Calculated density and lattice parameter a of crystals of space group R3m that contain nitrogen

This section reports the density and lattice parameter a of 9 crystals of space group R3m that contain nitrogen. The values were calculated with SevenNet, using SevenNet-0+D3(BJ). Mean atomic masses were derived from the formulas and are not outputs of the calculations.

```json
[
  {"crystal": "ZnSiN2", "mean atomic mass (u)": 30.4, "density (g/cm³)": 4.774, "a (Å)": 3.053},
  {"crystal": "NaAsNF", "mean atomic mass (u)": 32.7, "density (g/cm³)": 4.225, "a (Å)": 3.062},
  {"crystal": "GaAlN2", "mean atomic mass (u)": 31.2, "density (g/cm³)": 4.723, "a (Å)": 3.141},
  {"crystal": "AlGa4N5", "mean atomic mass (u)": 37.6, "density (g/cm³)": 5.529, "a (Å)": 3.172},
  {"crystal": "ZnGeN2", "mean atomic mass (u)": 41.5, "density (g/cm³)": 5.904, "a (Å)": 3.193},
  {"crystal": "ScAlN2", "mean atomic mass (u)": 25.0, "density (g/cm³)": 3.397, "a (Å)": 3.223},
  {"crystal": "Ga3In2N5", "mean atomic mass (u)": 50.9, "density (g/cm³)": 6.425, "a (Å)": 3.329},
  {"crystal": "GaInN2", "mean atomic mass (u)": 53.1, "density (g/cm³)": 6.491, "a (Å)": 3.370},
  {"crystal": "MgSnN2", "mean atomic mass (u)": 42.8, "density (g/cm³)": 5.025, "a (Å)": 3.410}
]
```

In general, the lattice parameter a is larger where the mean atomic mass is higher. This does not hold for NaAsNF compared with ScAlN2. With a higher mean atomic mass, 32.7 u versus 25.0 u, NaAsNF nonetheless has a smaller lattice parameter a, 3.062 Å versus 3.223 Å. The lattice parameters a range from 3.053 Å for ZnSiN2 to 3.410 Å for MgSnN2.